We consider 12 films that contain arsenic. Their mean nearest-neighbour distance and surface energy were calculated with UPET at the PET-OMat-S level and are listed below.

```
crystal             crystal structure    film  mean nearest-neighbour distance (Å)  surface energy (J/m²)
CsRb4Ca2As3(100)               I4/mmm   5.5 Å                               3.2864                  0.172
In3Sb2As(100)                   I-4m2   4.5 Å                               2.7411                  0.315
Ga4InAs5(11-20)                   R3m   4.1 Å                               2.4523                  0.406
In2AsP(110)                     I-42d   8.6 Å                               2.5861                  0.500
AlIn2As3(010)                    Imm2   6.3 Å                               2.5697                  0.512
Al2GaIn2As5(11-20)                R3m   8.3 Å                               2.5046                  0.515
Al2In3As4P(010)                    Cm   8.4 Å                               2.4884                  0.551
BaNi2As2(101)                  I4/mmm   3.8 Å                               2.4820                  0.553
GaAlAs2(100)                   Pmn2_1   6.1 Å                               2.4604                  0.596
AlAs(10-10)                  wurtzite   6.9 Å                               2.4220                  0.620
Ga3AsP2(010)                     Imm2  11.8 Å                               2.3863                  0.727
Nb2AsP(010)                        Cm   6.8 Å                               2.4961                  2.302
```

CsRb4Ca2As3(100) shows the largest mean nearest-neighbour distance in the table (3.2864 Å), while the smallest belongs to Ga3AsP2(010) (2.3863 Å). On the whole, the crystals with the larger mean nearest-neighbour distance are those with the lower surface energy. Nb2AsP(010) and Ga4InAs5(11-20) form an exception: with mean nearest-neighbour distance values of 2.4961 Å and 2.4523 Å, the surface energy of Nb2AsP(010) (2.302 J/m²) is higher than that of Ga4InAs5(11-20) (0.406 J/m²).